# Data set: maximum gap near the Fermi level and maximum atomic spin moment of point defects in crystals that contain oxygen

Here we report the maximum gap near the Fermi level and maximum atomic spin moment for 18 point defects in crystals that contain oxygen, all calculated with PBE+D3(BJ) using Quantum ESPRESSO. The crystal structures come from an earlier relaxation with PBEsol.

```
crystal    crystal structure                                                               defect  max. gap near the Fermi level (eV)  max. spin moment of an atom (μB)
MgZnO2                  P3m1                                           Cu-doped, cell of 32 atoms                                0.84                             0.569
In2Si2O7                C2/m                                                              14.3% N                                1.22                             0.472
Mg2ZnCdO4               P3m1                                         Cd vacancy, cell of 31 atoms                                1.29                             0.422
GeO2                  P3_121                                                              16.7% N                                1.34                             0.612
SiGeSn2O8                I-4                           Sn vacancy (8-fold site), cell of 23 atoms                                1.46                             0.426
AlGaIn2O6              P-6m2                                                               25% Mg                                1.68                             0.291
MgCdSn2O6                 R3                                                               25% Al                                2.02                             0.114
Si2N2O                Cmc2_1                                           Sb-doped, cell of 30 atoms                                2.27                             0.183
MgGeO3                  C2/m                                                               25% In                                2.52                             0.349
K3BiO3                 P2_13                                           Pb-doped, cell of 28 atoms                                2.54                             0.209
AlGa2InO6                 R3                                         In vacancy, cell of 39 atoms                                2.54                             0.418
LiAlO2                  R-3m                                     H interstitial, cell of 29 atoms                                2.80                             0.446
Al2O3                   R-3c                                           Pb-doped, cell of 40 atoms                                2.94                             0.142
Zn2SiO4                I-42d                                         Zn vacancy, cell of 27 atoms                                3.02                             0.182
CaH2CClO3               C2/m                                         Cl vacancy, cell of 31 atoms                                3.19                             0.060
SiGeO4                C222_1                                           In-doped, cell of 24 atoms                                3.97                             0.146
ZnBe3O4                I-42m  Li-doped, +0.5% biaxial strain in the (001) plane, cell of 40 atoms                                4.26                             0.109
CsPH2O4               P2_1/m                                         Cs vacancy, cell of 31 atoms                                5.51                             0.071
```

- The maximum gap near the Fermi level and the maximum atomic spin moment tend to move in opposite directions: a larger maximum gap near the Fermi level usually comes with a smaller maximum atomic spin moment.
- The tendency does not hold for the H interstitial in LiAlO2 and AlGaIn2O6 with 25% Mg. Although the H interstitial in LiAlO2 has a larger maximum gap near the Fermi level (2.80 eV, against 1.68 eV for AlGaIn2O6 with 25% Mg), its maximum atomic spin moment of 0.446 μB is larger than the 0.291 μB of AlGaIn2O6 with 25% Mg.
- Averaged over the 4 crystals that contain magnesium, the maximum gap near the Fermi level comes to 1.67 eV. The other crystals give a mean of 2.77 eV.